**Mean nearest-neighbour distance and formation energy: values for crystals of space group F-43m that contain bismuth**

For each of 19 crystals of space group F-43m that contain bismuth, the table records the mean nearest-neighbour distance and formation energy as calculated with r2SCAN in VASP.

```json
[
  {"crystal": "AuHg2Bi", "mean nearest-neighbour distance (Å)": 3.152, "formation energy (eV/atom)": 0.208},
  {"crystal": "NaSrNbBiO6", "mean nearest-neighbour distance (Å)": 2.185, "formation energy (eV/atom)": -2.289},
  {"crystal": "BaNaZrBiO6", "mean nearest-neighbour distance (Å)": 2.253, "formation energy (eV/atom)": -2.442},
  {"crystal": "BaNaNbBiO6", "mean nearest-neighbour distance (Å)": 2.199, "formation energy (eV/atom)": -2.325},
  {"crystal": "NaCaNbBiO6", "mean nearest-neighbour distance (Å)": 2.177, "formation energy (eV/atom)": -2.208},
  {"crystal": "Li2AuBi", "mean nearest-neighbour distance (Å)": 2.915, "formation energy (eV/atom)": -0.470},
  {"crystal": "Li2HgBi", "mean nearest-neighbour distance (Å)": 3.094, "formation energy (eV/atom)": -0.257},
  {"crystal": "BaNaTiBiO6", "mean nearest-neighbour distance (Å)": 2.157, "formation energy (eV/atom)": -2.309},
  {"crystal": "In2AuBi", "mean nearest-neighbour distance (Å)": 3.208, "formation energy (eV/atom)": 0.088},
  {"crystal": "CuAgPdBi", "mean nearest-neighbour distance (Å)": 2.860, "formation energy (eV/atom)": 0.090},
  {"crystal": "Li2AgBi", "mean nearest-neighbour distance (Å)": 2.936, "formation energy (eV/atom)": -0.408},
  {"crystal": "Cu2AgBi", "mean nearest-neighbour distance (Å)": 2.849, "formation energy (eV/atom)": 0.378},
  {"crystal": "Cu6BiPS8", "mean nearest-neighbour distance (Å)": 2.232, "formation energy (eV/atom)": -0.272},
  {"crystal": "NaNbSnBiO6", "mean nearest-neighbour distance (Å)": 2.185, "formation energy (eV/atom)": -1.740},
  {"crystal": "KHfTiBiO6", "mean nearest-neighbour distance (Å)": 2.132, "formation energy (eV/atom)": -2.708},
  {"crystal": "BaNaHfBiO6", "mean nearest-neighbour distance (Å)": 2.233, "formation energy (eV/atom)": -2.484},
  {"crystal": "CsRbAgBiCl6", "mean nearest-neighbour distance (Å)": 2.909, "formation energy (eV/atom)": -1.545},
  {"crystal": "BaNaSnBiO6", "mean nearest-neighbour distance (Å)": 2.228, "formation energy (eV/atom)": -1.817},
  {"crystal": "Cu2AuBi", "mean nearest-neighbour distance (Å)": 2.856, "formation energy (eV/atom)": 0.345}
]
```

The formation energy ranges from −2.708 eV/atom for KHfTiBiO6 to 0.378 eV/atom for Cu2AgBi. On the whole, the formation energy is higher where the mean nearest-neighbour distance is larger. One exception is BaNaZrBiO6: its mean nearest-neighbour distance of 2.253 Å is larger than the 2.185 Å of NaNbSnBiO6, but its formation energy, −2.442 eV/atom, is lower than that of NaNbSnBiO6, −1.740 eV/atom. A further exception is found in Li2HgBi and Cu2AgBi. Although the mean nearest-neighbour distance of Li2HgBi is larger, at 3.094 Å compared with 2.849 Å, its formation energy (−0.257 eV/atom) is lower than that of Cu2AgBi (0.378 eV/atom). BaNaZrBiO6 and Cu6BiPS8 have almost the same mean nearest-neighbour distance (2.253 Å and 2.232 Å), but their formation energies differ clearly: −2.442 eV/atom against −0.272 eV/atom. Splitting the table gives a mean formation energy of −2.258 eV/atom for the 9 crystals that contain oxygen and of −0.184 eV/atom for all others.